## Table of mean nearest-neighbour distance, lattice parameter c and density of states near the Fermi level for crystals of space group Fdd2

Here are mean nearest-neighbour distance, lattice parameter c and density of states near the Fermi level for 8 crystals of space group Fdd2. The calculations used r2SCAN and were carried out in VASP.

| crystal | mean nearest-neighbour distance (Å) | c (Å) | DOS within 0.2 eV of the Fermi level (states/eV per atom) |
|---|---|---|---|
| Sr2AlPd2 | 2.79 | 6.0485 | 0.51 |
| HfSiGe | 2.66 | 8.7537 | 0.28 |
| VSiGe | 2.50 | 8.2234 | 0.52 |
| TaSiGe | 2.56 | 8.7881 | 0.24 |
| MoSiGe | 2.57 | 8.2921 | 0.24 |
| TiAlAs | 2.63 | 8.4979 | 0.32 |
| TiSiGe | 2.58 | 8.4238 | 0.34 |
| Hf2Al3 | 2.71 | 5.4942 | 0.47 |

Sr2AlPd2 and VSiGe are close in density of states near the Fermi level (0.51 states/eV per atom and 0.52 states/eV per atom). They are far apart in lattice parameter c (6.0485 Å and 8.2234 Å). Where the density of states near the Fermi level is higher, the lattice parameter c is usually smaller. Compare VSiGe with Hf2Al3. The density of states near the Fermi level of VSiGe, 0.52 states/eV per atom, is higher than the 0.47 states/eV per atom of Hf2Al3. The lattice parameter c of VSiGe, 8.2234 Å, is larger than the 5.4942 Å of Hf2Al3. This goes against the tendency. For the 5 crystals that contain germanium, the density of states near the Fermi level averages 0.32 states/eV per atom. For all others it averages 0.43 states/eV per atom.